## Calculated lattice parameter c and lattice parameter b of crystals of space group Pmmn that contain nitrogen

Values of lattice parameter c and lattice parameter b were computed with SevenNet-0 in SevenNet for 6 crystals of space group Pmmn that contain nitrogen. They are listed below.

| crystal | c (Å) | b (Å) |
|---|---|---|
| Hf2CN | 6.4974 | 4.59 |
| ZrTiN2 | 6.2922 | 4.45 |
| ScInN2 | 6.4613 | 4.64 |
| HfTiN2 | 6.2248 | 4.40 |
| ZrHfN2 | 5.5164 | 5.48 |
| Ti2CN | 6.0667 | 4.31 |

A clear trend of the lattice parameter c with the lattice parameter b is not found for these crystals. Hf2CN has the largest lattice parameter c (6.4974 Å) and ZrHfN2 the smallest (5.5164 Å).